This entry collects electron affinity and ionisation energy for 9 films that contain nitrogen. The values come from r2SCAN+D3(BJ)-ATM calculations carried out in the unnamed code.

```
crystal         crystal structure                    film  electron affinity (eV)  ionisation energy (eV)
ScAlN2(110)                P4/mmm                   6.4 Å                   1.944                    3.67
Sc3InN4(110)               P4/mmm                   4.6 Å                   2.449                    3.91
Hf2CN4(10-11)               P-3m1                   8.5 Å                   2.595                    5.77
Sc3AlN4(11-20)               R-3m                   7.7 Å                   2.883                    3.43
MgGeN2(100)                Pna2_1                  11.0 Å                   3.220                    4.99
ScInN2(11-20)                P3m1                   5.3 Å                   3.351                    4.54
YSc4InN6(110)                   –  9 Å, In at the surface                   3.367                    4.24
HC2N3(110)                 Cmc2_1                  11.6 Å                   3.456                    6.83
AlGa4InN6(010)                 Cm                   4.9 Å                   4.295                    5.90
```

Where the ionisation energy is higher, the electron affinity is usually larger too, although the relation is not strict. Hf2CN4(10-11) and YSc4InN6(110) run against this trend. The ionisation energy of Hf2CN4(10-11) is higher (5.77 eV versus 4.24 eV), while its electron affinity is smaller (2.595 eV versus 3.367 eV).

Of the crystals listed, HC2N3(110) has the highest ionisation energy (6.83 eV) and Sc3AlN4(11-20) the lowest (3.43 eV). Among the 5 crystals that contain scandium, the ionisation energy averages 3.96 eV. Among the remaining crystals it averages 5.87 eV.